**Crystals of three elements and their minimum direct gap, formation energy and volume per atom**

This section reports the minimum direct gap, formation energy and volume per atom of 18 crystals of three elements. The values were computed at the LDA level using GPAW 26.7.0. The mean atomic mass requires no calculation of the crystal. It is fixed by the composition.

```
crystal,minimum direct gap (eV),mean atomic mass (u),formation energy (eV/atom),volume per atom (Å³)
MgCdSe2 (R3m),1.2,74,-0.89,26.113
RbScSe2 (R-3m),1.9,72,-1.66,25.579
Zn3CdSe4 (Cm),0.9,78,-0.62,22.809
Mg2PI (R-3m),1.4,52,-0.93,22.436
Ga3As2P (P6_3mc),0.7,65,-0.32,21.533
Al2AsP (Pmn2_1),1.2,40,-0.53,21.197
Zn3TeS2 (P3m1),0.3,65,-0.67,21.041
MgZn3S4 (P3m1),2.3,44,-1.05,19.281
WSeS (R3m),1.9,98,-0.82,18.145
VFeSb (half-Heusler),1.0,76,-0.35,15.152
ZrPb2O4 (I4/mmm),1.8,81,-2.27,14.967
Hf2GeN4 (P2_1/m),1.6,69,-1.23,14.227
GaInN2 (I-42d),0.6,53,-0.42,13.107
VCoSi (half-Heusler),1.0,46,-0.65,12.578
Hf2GeN4 (R3m),0.7,69,-1.27,11.919
MgZnO2 (Cm),2.0,30,-2.32,11.339
SrSiO3 (cubic perovskite),3.9,33,-3.18,9.582
Al5BN6 (P3m1),4.4,19,-1.49,9.577
```

Crystals with a higher formation energy tend to have a smaller minimum direct gap. Al2AsP and Hf2GeN4 (R3m) run against this tendency. Al2AsP has the higher formation energy (-0.53 eV/atom against -1.27 eV/atom), yet its minimum direct gap is larger (1.2 eV against 0.7 eV). The tendency is broken once more by VFeSb in comparison with Zn3TeS2. Of the two, VFeSb shows the higher formation energy, -0.35 eV/atom as opposed to -0.67 eV/atom. Its minimum direct gap of 1.0 eV is larger than that of Zn3TeS2, which is 0.3 eV.